The table lists the minimum direct gap, mean nearest-neighbour distance and density of 11 crystals with the zinc-blende structure, as calculated with WC in GPAW.

```
crystal	minimum direct gap (eV)	mean nearest-neighbour distance (Å)	density (g/cm³)
GaAs	0.327	2.46	5.22
InP	0.542	2.54	4.78
CdTe	0.648	2.80	5.88
ZnSe	1.219	2.44	5.37
GaP	1.633	2.37	4.06
ZnS	2.058	2.32	4.21
ScN	2.348	2.10	3.46
AlP	3.124	2.37	2.35
BP	3.404	1.96	3.00
AlN	4.053	1.90	3.23
SiC	4.471	1.89	3.20
```

Where the mean nearest-neighbour distance is larger, the minimum direct gap is mostly smaller. One exception is given by CdTe, whose mean nearest-neighbour distance (2.80 Å) is larger than that of GaAs (2.46 Å) while its minimum direct gap (0.648 eV) is larger than that of GaAs (0.327 eV). The largest mean nearest-neighbour distance in the table is found for CdTe (2.80 Å), the smallest for SiC (1.89 Å).